### Summary of computed band gap and ionisation energy for sheets that contain chlorine

The following table contains the calculated band gap and ionisation energy for 6 sheets that contain chlorine. All values were obtained with PBE0@PBE in GPAW. These calculations were performed on structures previously relaxed with r2SCAN.

| crystal | band gap (eV) | ionisation energy (eV) |
|---|---|---|
| AlCl3 | 7.882 | 9.29 |
| Mg2Br3Cl | 5.521 | 7.97 |
| Cd2Br3Cl | 5.256 | 8.50 |
| Cd2I2BrCl | 4.213 | 7.42 |
| Cd2I3Cl | 3.947 | 7.37 |
| ZrNCl | 3.818 | 7.74 |

Of the crystals in the table, AlCl3 had the highest ionisation energy (9.29 eV) and Cd2I3Cl the lowest ionisation energy (7.37 eV). On the whole, the band gap and the ionisation energy rose together: crystals whose band gap was larger mostly also had a higher ionisation energy. Compared with Cd2Br3Cl, Mg2Br3Cl had a larger band gap (5.521 eV against 5.256 eV) but a lower ionisation energy (7.97 eV against 8.50 eV), contrary to the trend.